Computed work function, density of states near the Fermi level and surface energy for a set of films that contain titanium

For 11 films that contain titanium, the work function, density of states near the Fermi level and surface energy given below were obtained from LDA calculations performed with VASP.

| crystal | crystal structure | film | work function (eV) | DOS within 0.2 eV of the Fermi level (states/eV per atom) | surface energy (J/m²) |
|---|---|---|---|---|---|
| TiSi2(001) | Cmcm | 10.6 Å | 4.65 | 0.33 | 1.917 |
| HfTi2(110) | C2/m | 8.6 Å | 3.67 | 1.40 | 2.217 |
| Ti3AlCu2(010) | Pmmn | 4.2 Å | 4.19 | 1.21 | 2.308 |
| TiSiGe(010) | C2/c | 8.3 Å | 4.70 | 0.55 | 1.774 |
| TiVO4(100) | Cmmm | 12.8 Å | 5.93 | 0.38 | 0.695 |
| TiWC2(11-20) | R-3m | 4.5 Å | 4.55 | 0.50 | 3.684 |
| TiCoNiSi6(100) | I4mm | 7.2 Å | 4.93 | 0.43 | 1.730 |
| HfTiC2(11-20) | R-3m | 9.4 Å | 3.92 | 0.37 | 4.002 |
| TiTa3C3(11-20) | R3m | 7.7 Å | 4.12 | 0.61 | 3.886 |
| Ti2InAg(110) | P4mm | 7.0 Å | 4.42 | 1.46 | 1.498 |
| Ti2Ag(110) | I4/mmm | 12.1 Å | 4.13 | 1.35 | 2.178 |

Of all entries, HfTiC2(11-20) shows the highest surface energy, 4.002 J/m², and TiVO4(100) the lowest, 0.695 J/m². As a rule, though not without exceptions, crystals whose work function is larger have a lower surface energy. One departure from the trend involves TiWC2(11-20) and Ti2Ag(110): TiWC2(11-20) has the larger work function of the two (4.55 eV versus 4.13 eV) but the higher surface energy (3.684 J/m² versus 2.178 J/m²). Separating the 3 crystals that contain carbon from the others gives mean values of the surface energy of 3.857 J/m² and 1.790 J/m², respectively. Despite a similar work function, 4.12 eV for TiTa3C3(11-20) and 4.13 eV for Ti2Ag(110), the two crystals differ considerably in surface energy: 3.886 J/m² and 2.178 J/m².